This table gives calculated densities of states near the Fermi level of 12 crystals of space group P2/m. The calculations were done with LAK in VASP. All structures were taken from an earlier relaxation with PBEsol. The mean atomic mass needs no calculation, since it follows from each formula.

\begin{tabular}{lrr}
\hline
crystal & DOS within 0.2 eV of the Fermi level (states/eV per atom) & mean atomic mass (u) \\
\hline
Ni3AuSn4 & 0.46 & 105.99 \\
MnCoAs4 & 0.32 & 68.93 \\
PtSnTe4 & 0.31 & 137.36 \\
FeReS4 & 0.22 & 61.72 \\
HfNb2MoN4 & 0.24 & 64.53 \\
NiRu2Mo & 1.03 & 89.20 \\
CrFeB8 & 0.09 & 19.43 \\
TiNb2MoN4 & 0.25 & 48.21 \\
Ag3AuSn4 & 0.33 & 124.43 \\
MnWB8 & 0.10 & 32.53 \\
ZrNb2MoN4 & 0.27 & 53.63 \\
Cu3AuSn4 & 0.29 & 107.81 \\
\hline
\end{tabular}

The density of states near the Fermi level ranges from 0.09 states/eV per atom for CrFeB8 to 1.03 states/eV per atom for NiRu2Mo. Crystals with higher densities of states near the Fermi level mostly have higher mean atomic masses as well. Compare NiRu2Mo and PtSnTe4. With 1.03 states/eV per atom, the density of states near the Fermi level of NiRu2Mo is higher than the 0.31 states/eV per atom of PtSnTe4, yet its mean atomic mass, 89.20 u, is lower than 137.36 u.